### Films with (100) faces and their band gap, electron affinity and ionisation energy

The table below lists the band gap, electron affinity and ionisation energy of 14 films with (100) faces, all calculated at the HSE06@PBE level with GPAW. Before these calculations, the structures were relaxed using PBEsol.

\begin{tabular}{lrrrrr}
\hline
crystal & crystal structure & film & band gap (eV) & electron affinity (eV) & ionisation energy (eV) \\
\hline
Ca4SbPO(100) & I4mm & 9.1 Å & 0.71 & 2.2 & 2.9 \\
AlIn2P3(100) & I-4m2 & 6.1 Å & 1.10 & 4.6 & 5.7 \\
GaIn4P5(100) & Imm2 & 6.1 Å & 1.14 & 4.5 & 5.6 \\
AlGaInSb3(100) & Imm2 & 8.9 Å & 1.17 & 3.7 & 4.9 \\
Nb2SeCO2(100) & P2\_1 & 16.3 Å & 1.31 & 5.4 & 6.7 \\
Bi2Se2O(100) & P4/nmm & 8.1 Å & 1.35 & 4.3 & 5.7 \\
CdPbSe2(100) & Pmn2\_1 & 4.0 Å & 1.57 & 3.9 & 5.5 \\
Zn5Te4Se(100) & I-4 & 14.2 Å & 2.05 & 3.7 & 5.8 \\
ZnSiN2(100) & Pna2\_1 & 13.1 Å & 3.54 & 3.0 & 6.6 \\
SnSiO4(100) & I-4 & 10.5 Å & 4.33 & 5.0 & 9.3 \\
AlGaO3(100) & C2/m & 11.7 Å & 4.98 & 3.2 & 8.2 \\
Na2MgCl4(100) & Pbam & 10.3 Å & 5.17 & 2.6 & 7.8 \\
MgTa2O6(100) & P4\_2/mnm & 9.5 Å & 5.23 & 4.1 & 9.3 \\
MgF2(100) & rutile & 11.6 Å & 8.76 & 2.6 & 11.4 \\
\hline
\end{tabular}

The ionisation energy is highest for MgF2(100), with 11.4 eV, and lowest for Ca4SbPO(100), with 2.9 eV. The band gap and the ionisation energy broadly rise together: where the one is larger, the other is usually higher as well. Compare CdPbSe2(100) with AlIn2P3(100): the band gap is larger for CdPbSe2(100) (1.57 eV, against 1.10 eV), whereas the ionisation energy is lower (5.5 eV, against 5.7 eV). The 3 crystals that contain magnesium have a mean ionisation energy of 9.5 eV, the remainder one of 6.1 eV.